## Effective electron mass and band gap for a set of crystals that contain magnesium

For 7 crystals that contain magnesium, the table gives the effective electron mass and band gap as obtained from LDA calculations carried out with SIESTA. The geometries entering these calculations come from an earlier relaxation with PBEsol. The column with the mean atomic mass is taken from the formula of each crystal rather than computed.

| crystal | structure | mean atomic mass (u) | electron mass (mₑ) | band gap (eV) |
|---|---|---|---|---|
| Mg2SnO3 | P-3m1 | 36 | 0.486 | 0.57 |
| MgScGaO4 | Imma | 29 | 0.344 | 3.26 |
| Mg4ZnO5 | Immm | 24 | 0.328 | 3.34 |
| Mg6Zn2Te7Se | Imm2 | 78 | 0.256 | 0.42 |
| MgZn2O3 | P3m1 | 34 | 0.237 | 1.35 |
| MgZnIn4O8 | F-43m | 48 | 0.202 | 1.56 |
| MgZnCdHgS4 | P3 | 66 | 0.134 | 1.15 |

The band gap ranges from 0.42 eV for Mg6Zn2Te7Se to 3.34 eV for Mg4ZnO5. On the whole, the mean atomic mass is lower where the band gap is larger. MgZnIn4O8 and Mg2SnO3 show that the rule can fail. The band gap is larger for MgZnIn4O8 (1.56 eV) than for Mg2SnO3 (0.57 eV), whereas the mean atomic mass is higher for MgZnIn4O8 (48 u) than for Mg2SnO3 (36 u).